Values of density and volume per atom calculated for crystals that contain gallium

For 9 crystals that contain gallium, the density and volume per atom were calculated with PBEsol. The calculations were performed with SIESTA, and the results are collected in the table.

```
crystal      structure  density (g/cm³)  volume per atom (Å³)
Ga2In3N5          C2/m              7.9                 11.57
LiGa2Ag        Heusler              6.6                 15.90
GaIn4Bi3As2      I-4m2              6.6                 32.94
GaInBiAs          Pmm2              6.4                 30.42
ScGa4InN6         P3m1              5.7                 12.69
GaInSb2         Pmn2_1              5.6                 32.01
NaGaTe2         I4/mcm              5.2                 27.62
GaIn3P4             Pm              4.6                 24.29
MgAlGaO4            Cm              4.4                  9.99
```

For the crystals in the table, the volume per atom gives no clear indication of the density. Densities follow from the mean atomic mass and the volume per atom: the mass in u is divided by the volume in Å³, and the result is multiplied by 1.6605 to convert it to g/cm³. The highest density in the table is found for Ga2In3N5, at 7.9 g/cm³, and the lowest for MgAlGaO4, at 4.4 g/cm³.